## Data set of films that contain nickel with work function and surface energy

Listed below are the work function and surface energy of 17 films that contain nickel, as calculated with PBEsol in VASP 6.6.1.

\begin{tabular}{lrrrr}
\hline
crystal & crystal structure & film & work function (eV) & surface energy (J/m²) \\
\hline
Ni2Ge(11-20) & P6\_3/mmc & 6.0 Å & 4.9 & 1.60 \\
NiP(010) & Pbca & 6.9 Å & 5.2 & 1.06 \\
SrNiAgAs2(100) & I-4m2 & 8.5 Å & 3.9 & 0.79 \\
MnNi2Sn(110) & Heusler & 8.4 Å & 4.5 & 1.48 \\
NiPtRu2(11-20) & P3m1 & 5.4 Å & 4.8 & 3.00 \\
In2Ni2Au(11-20) & P3m1 & 6.4 Å & 4.6 & 1.18 \\
LaNi2Ge2(100) & I4/mmm & 4.2 Å & 4.0 & 1.39 \\
FeNi3(100) & I4/mmm & 5.2 Å & 4.8 & 2.71 \\
MgNiO2(11-20) & R-3m & 7.4 Å & 3.9 & 2.02 \\
LuNiP(110) & half-Heusler & 6.1 Å & 3.7 & 1.71 \\
Fe3Ni2Pt(100) & Cmmm & 5.4 Å & 4.9 & 2.64 \\
NiAs2(100) & Pnnm & 4.7 Å & 4.8 & 1.58 \\
Fe3CoNiPt(110) & P4mm & 7.5 Å & 4.9 & 2.53 \\
InNi2AuBi(11-20) & P3m1 & 8.7 Å & 4.5 & 1.05 \\
VCo2NiSi2(010) & P2\_1/m & 3.5 Å & 4.7 & 2.40 \\
NiSi2P3(100) & Imm2 & 5.2 Å & 5.1 & 1.03 \\
NiRuGe2(100) & Pmn2\_1 & 6.3 Å & 4.6 & 1.86 \\
\hline
\end{tabular}

Of all entries, NiPtRu2(11-20) has the highest surface energy (3.00 J/m²) and SrNiAgAs2(100) the lowest (0.79 J/m²). As far as this table goes, surface energy does not follow work function in any clear way.